Data memo: distance to the site's neighbours, change in volume per atom and maximum gap near the Fermi level of gallium-doped crystals

Scope: 13 gallium-doped crystals. Quantities: distance to the site's neighbours, change in volume per atom and maximum gap near the Fermi level. Method: rVV10, run in the unnamed plane-wave code.

| crystal | crystal structure | defect | mean distance to neighbours (Å) | change in volume (%) | max. gap near the Fermi level (eV) |
|---|---|---|---|---|---|
| HfS2 | CdI2 type | Ga-doped, cell of 27 atoms | 2.54 | -1.7 | 0.5 |
| CdSn5S6 | Pm | Ga-doped, cell of 24 atoms | 2.60 | -2.3 | 0.3 |
| Bi2Se3 | R-3m | Ga-doped, cell of 35 atoms | 3.11 | -0.4 | 0.4 |
| Sc2Ge2Te5 | P-3m1 | Ga-doped, cell of 36 atoms | 3.06 | -0.2 | 0.5 |
| HgO | Pnma | Ga-doped, cell of 32 atoms | 1.88 | -2.4 | 0.7 |
| WMoSe4 | P-6m2 | Ga-doped, cell of 24 atoms | 2.63 | 2.3 | 0.4 |
| GeSnI2Br2 | P2/m | Ga-doped, cell of 24 atoms | 3.00 | -2.0 | 1.2 |
| MoSe2 | P6_3/mmc | Ga-doped, cell of 24 atoms | 2.63 | 2.1 | 0.4 |
| MoS2 | P6_3/mmc | Ga-doped, cell of 24 atoms | 2.48 | 1.7 | 0.5 |
| Ge2SnPbSe4 | Pm | Ga-doped, +2.25% biaxial strain in the (001) plane, cell of 32 atoms | 2.79 | -0.1 | 0.8 |
| PdGeS3 | C2/m | Ga-doped, cell of 30 atoms | 2.31 | -1.1 | 0.9 |
| Ge2Sb2Te5 | P-3m1 | Ga-doped, cell of 36 atoms | 3.08 | -0.5 | 0.3 |
| SiS2 | CdI2 type | Ga-doped, cell of 27 atoms | 2.45 | 1.1 | 1.1 |

The change in volume per atom is largest for Ga-doped WMoSe4, at 2.3 %, and smallest for Ga-doped HgO, at -2.4 %. For these crystals, the distance to the site's neighbours is not a useful indicator of the change in volume per atom. With a distance to the site's neighbours of 2.60 Å for Ga-doped CdSn5S6 and 2.63 Å for Ga-doped WMoSe4, the two are almost equal in distance to the site's neighbours. Their change in volume per atom, at -2.3 % and 2.3 %, is not.